The table below lists the density of states near the Fermi level and distance to the site's neighbours of 9 germanium-doped crystals, as calculated with PBEsol in the unnamed plane-wave code.

```
crystal,crystal structure,defect,DOS within 0.4 eV of the Fermi level (states/eV per atom),mean distance to neighbours (Å)
TiAl3,Cu3Au type,"Ge-doped, cell of 32 atoms",0.569,2.79
Al5Mo,P6_322,"Ge-doped, cell of 36 atoms",0.208,2.78
ScInPdPt,F-43m,"Ge-doped, cell of 32 atoms",0.481,2.71
Cu3Sn,P6_3/mmc,"Ge-doped, cell of 24 atoms",0.277,2.64
Fe3Sn,P6_3/mmc,"Ge-doped, cell of 24 atoms",0.771,2.61
TaNbP2,Cm,"Ge-doped, cell of 36 atoms",0.291,2.57
La2Al3In,Pmm2,"Ge-doped, cell of 24 atoms",0.637,2.56
WC,Immm,"Ge-doped, −1.5% biaxial strain in the (110) plane, cell of 32 atoms",0.474,2.44
Co2NiSi6,I4/mmm,"Ge-doped, cell of 36 atoms",0.239,2.35
```

Of all the entries, Ge-doped TiAl3 shows the largest distance to the site's neighbours (2.79 Å) and Ge-doped Co2NiSi6 the smallest (2.35 Å). The values of the density of states near the Fermi level and the distance to the site's neighbours vary independently of each other in this table, as far as can be seen.